For 8 crystals of space group R3m we ran revPBE calculations in FLEUR. The table shows the resulting densities of states near the Fermi level. We did not relax the structures with the same method. They had already been relaxed with PBEsol. The mean atomic mass column is not computed by the method. It is fixed by the formula of each crystal.

```
crystal   mean atomic mass (u)  DOS within 0.2 eV of the Fermi level (states/eV per atom)
GePbCO                      77                                                      0.083
ZrNbC                       65                                                      0.669
ZrTiC                       50                                                      0.535
TlSbPBr                    109                                                      0.110
SrAg4SbP                    96                                                      0.153
ZrVC                        51                                                      0.825
ZrHfC                       94                                                      0.504
Co2NiCu2                    61                                                      0.742
```

Crystals with a higher mean atomic mass tend to have a lower density of states near the Fermi level, though not in every case. Compare SrAg4SbP with GePbCO: SrAg4SbP has a higher mean atomic mass (96 u versus 77 u), and still its density of states near the Fermi level of 0.153 states/eV per atom is higher than the 0.083 states/eV per atom of GePbCO.